**Computed volume per atom and maximum zone-centre phonon frequency without LO shift for crystals that contain carbon**

For 6 crystals that contain carbon, the table gives the volume per atom and maximum zone-centre phonon frequency without LO shift as calculated with PET-OMat-S in UPET. The mean atomic mass is not computed but derived from the chemical formula.

| crystal | structure | mean atomic mass (u) | volume per atom (Å³) | max. phonon at Γ, no LO shift (cm⁻¹) |
|---|---|---|---|---|
| Si5C7 | P3m1 | 19 | 10.18 | 1082 |
| SrC6 | Pm-3m | 23 | 10.22 | 1483 |
| Ti4Sn2CN | P-3m1 | 57 | 14.82 | 613 |
| TaSiC2 | P-4m2 | 58 | 12.40 | 711 |
| ZrTiMoC | P-6m2 | 62 | 15.01 | 585 |
| Ta2NbCN2 | Pm | 82 | 11.83 | 710 |

- The crystals with a larger volume per atom mostly have a lower maximum zone-centre phonon frequency without LO shift.
- One exception is SrC6, whose volume per atom (10.22 Å³) is larger than that of Si5C7 (10.18 Å³) while its maximum zone-centre phonon frequency without LO shift (1483 cm⁻¹) is higher than that of Si5C7 (1082 cm⁻¹).
- Among these crystals, SrC6 has the highest maximum zone-centre phonon frequency without LO shift, at 1483 cm⁻¹, and ZrTiMoC the lowest maximum zone-centre phonon frequency without LO shift, at 585 cm⁻¹.

The calculations leave open whether all of these crystals can be made, and some of them exist only on paper.